# Maximum gap near the Fermi level, distance to the site's neighbours and change in volume per atom of point defects in crystals that contain zinc

In this exercise we look at 11 point defects in crystals that contain zinc. For each one, the maximum gap near the Fermi level, distance to the site's neighbours and change in volume per atom were calculated with HSE06, using the unnamed plane-wave code.

```
crystal,crystal structure,defect,max. gap near the Fermi level (eV),mean distance to neighbours (Å),change in volume (%)
ZnGaNO,Pca2_1,"Se-doped, cell of 32 atoms",2.2,2.3760,5.794
TiZnO3,R3c,"As-doped, cell of 40 atoms",1.5,2.4165,5.726
ZnGeN2,Pna2_1,"Si-doped, cell of 32 atoms",1.3,2.2660,4.597
ZnO,zinc blende,3.7% Pb,1.6,2.2780,2.264
ZnAg2SiS4,Pc,"Cd-doped, cell of 32 atoms",2.8,2.5227,1.662
Cu2ZnSnSe4,I-4,"Cl-doped, cell of 40 atoms",0.6,2.6431,0.683
Cu2ZnSnS4,I-42m,12.5% Hf,1.4,2.4092,0.091
Mg2Zn2Hg3Te7,Cm,14.3% Sb,0.3,2.7692,-0.361
Zn4CdTe4Se,Imm2,"Ag-doped, cell of 50 atoms",1.9,2.7158,-0.411
ZnCdSi2P4,I-4,"Au-doped, cell of 40 atoms",1.2,2.4333,-0.767
InGaZnO4,R3m,"Cr-doped, cell of 28 atoms",3.1,2.0454,-2.400
```

In this set of crystals, knowing the change in volume per atom tells us little about the distance to the site's neighbours.